## Table of outward shift of the neighbours and maximum shift of a host atom for point defects in crystals that contain niobium

We calculated the outward shift of the neighbours and maximum shift of a host atom of 15 point defects in crystals that contain niobium with PBEsol in VASP 6.6.1. The table collects the results.

```
crystal,crystal structure,defect,mean outward shift of neighbours (Å),max. shift of a host atom (Å)
NbCo2SbS2,Pmn2_1,"Sb vacancy, cell of 23 atoms",0.21,0.564
NbInO4,P2/c,"In-on-Nb antisite, cell of 24 atoms",0.14,0.219
NbVC,P3m1,"C vacancy, cell of 26 atoms",0.07,0.116
ZrNbCN,P3m1,"Zr vacancy, cell of 35 atoms",0.06,0.081
HfTaNbC3,P3m1,"C vacancy (next to 3 Hf and 3 Ta), cell of 23 atoms",0.06,0.072
Nb3Sn,Pm-3n,"Sn-on-Nb antisite, cell of 32 atoms",0.05,0.104
Hf2TiNbN4,Pmmm,"Nb-on-Ti antisite, cell of 32 atoms",0.05,0.050
TiNbAlC,P-6m2,"C vacancy, cell of 31 atoms",0.04,0.056
Nb2VN3,R32,"Nb-on-V antisite, cell of 24 atoms",0.03,0.035
TaNbV2O8,Cmm2,"Nb-on-V antisite (site 2 of 2), cell of 24 atoms",0.02,0.090
TaNb3N4,Pmm2,"N vacancy (next to 5 Nb and 1 Ta), cell of 31 atoms",0.01,0.020
Li2TaNbO6,R3,"Nb-on-Ta antisite, cell of 40 atoms",0.00,0.026
TaNbRu6,P4/mmm,"Nb vacancy, cell of 31 atoms",-0.09,0.115
Nb2CO,R-3m,"C vacancy, cell of 27 atoms",-0.11,0.150
YNbO4,P2/c,"O vacancy (3-fold site), cell of 23 atoms",-0.14,0.212
```

The outward shift of the neighbours is largest for the Sb vacancy in NbCo2SbS2 (0.21 Å) and smallest for the O vacancy in YNbO4 (-0.14 Å). The data show no clear connection between the outward shift of the neighbours and the maximum shift of a host atom.